Below you will find volume per atom and density of 12 crystals of space group P6/mmm. The numbers come from PBE calculations run in VASP. The mean atomic mass column is worked out from the formula and is not an output of the calculations.

```
crystal   volume per atom (Å³)  mean atomic mass (u)  density (g/cm³)
Na4TiO3                   23.4                 23.48             1.67
Ge7Cl                     36.1                 67.98             3.12
Mg2As                     21.0                 41.18             3.26
LuY3O2                    37.0                 78.95             3.54
CsH4                      11.2                 27.39             4.05
NaSr2Sn3                  37.2                 92.39             4.12
PbB10                      9.5                 28.66             4.99
Be3Pd2S                   13.1                 45.32             5.77
TaSi5                     14.8                 53.56             6.01
Ge3Sn4                    24.6                 98.96             6.67
Ho4S                      33.4                138.36             6.88
Fe3Co                     11.8                 56.62             7.99
```

Sorting by mean atomic mass mostly sorts by volume per atom as well: crystals with a higher mean atomic mass generally show a larger volume per atom. Fe3Co and Na4TiO3 are a case where it does not hold. Fe3Co has 56.62 u for mean atomic mass and Na4TiO3 has 23.48 u, yet the volume per atom of Fe3Co is smaller, at 11.8 Å³ against 23.4 Å³. The largest volume per atom in the table belongs to NaSr2Sn3, at 37.2 Å³, and the smallest to PbB10, at 9.5 Å³.